Lattice parameter a, formation energy and density of crystals of space group Fm-3m that contain chlorine

The table below lists the lattice parameter a, formation energy and density of 10 crystals of space group Fm-3m that contain chlorine, all calculated with PET-MAD-S 1.6 in UPET 0.3.1.

<table>
<tr><th>crystal</th><th>a (Å)</th><th>formation energy (eV/atom)</th><th>density (g/cm³)</th></tr>
<tr><td>CdCu6Cl8</td><td>10.2103</td><td>-0.602</td><td>4.9</td></tr>
<tr><td>Li6CdCl8</td><td>10.3630</td><td>-1.937</td><td>2.6</td></tr>
<tr><td>Cs2AuAsCl6</td><td>10.4173</td><td>-1.316</td><td>4.4</td></tr>
<tr><td>Cs2CdHgCl6</td><td>10.5851</td><td>-1.617</td><td>4.4</td></tr>
<tr><td>YTl2AuCl6</td><td>10.6169</td><td>-1.495</td><td>5.0</td></tr>
<tr><td>Cs2YAuCl6</td><td>10.7301</td><td>-2.026</td><td>4.1</td></tr>
<tr><td>Na6CdCl8</td><td>11.1959</td><td>-1.968</td><td>2.5</td></tr>
<tr><td>K6NCl3</td><td>11.2313</td><td>-1.083</td><td>1.7</td></tr>
<tr><td>RbK2SbCl6</td><td>11.3644</td><td>-1.665</td><td>2.3</td></tr>
<tr><td>K6CdCl8</td><td>12.4486</td><td>-2.096</td><td>2.2</td></tr>
</table>

Of all the crystals in the table, K6CdCl8 has the largest lattice parameter a, 12.4486 Å, and CdCu6Cl8 the smallest, 10.2103 Å. In most of the table, the lattice parameter a falls as the density rises, so that a higher density tends to come with a smaller lattice parameter a. YTl2AuCl6 and Li6CdCl8 go against this. Although YTl2AuCl6 has the higher density of the two (5.0 g/cm³ and 2.6 g/cm³), its lattice parameter a of 10.6169 Å is larger than the 10.3630 Å of Li6CdCl8.